## Mean nearest-neighbour distance and minimum direct gap across films with (010) faces that contain oxygen

For 19 films with (010) faces that contain oxygen, the table gives the mean nearest-neighbour distance and minimum direct gap as calculated with PBE in GPAW 26.7.0.

```
crystal,crystal structure,film,mean nearest-neighbour distance (Å),minimum direct gap (eV)
Ag2O3(010),Fdd2,6.5 Å,1.9795,0.3
HfGeO4(010),Cmmm,10.0 Å,1.9632,0.8
SnO2(010),Pbcn,8.7 Å,2.0226,1.1
Bi4PClO4(010),C2/m,3.9 Å,2.2424,1.2
NbAlO4(010),Cmmm,9.9 Å,1.9187,1.5
MgSn2O3(010),P2_1/m,6.0 Å,2.0654,1.7
MgZn2O3(010),Imm2,9.8 Å,1.9441,1.8
ZrO2(010),P2_1/c,10.5 Å,2.0389,2.0
SiGeO4(010),Cmmm,12.4 Å,1.8181,2.1
ZrHfSeO3(010),–,"10 Å, Se at the surface",2.2157,2.2
Ba2LaTaO6(010),C2/m,12.3 Å,2.1738,2.3
ZrTiPb2O6(010),Amm2,16.1 Å,2.0293,2.5
NaAlO2(010),Pna2_1,3.5 Å,1.8432,2.6
HfSnO4(010),Cmmm,6.9 Å,2.0126,2.6
MgTi2O5(010),Cmcm,9.8 Å,1.8749,2.6
ZrTiO4(010),P2_12_12,12.8 Å,1.9194,2.7
Sr2HfO4(010),Pbam,5.2 Å,2.1657,2.8
TiO2(010),Pnma,7.5 Å,1.8259,3.3
ZrHfO4(010),–,"10 Å, O at the surface",2.0650,3.4
```

The minimum direct gap says little about the mean nearest-neighbour distance in this set of crystals. The mean nearest-neighbour distance ranges from 1.8181 Å for SiGeO4(010) to 2.2424 Å for Bi4PClO4(010).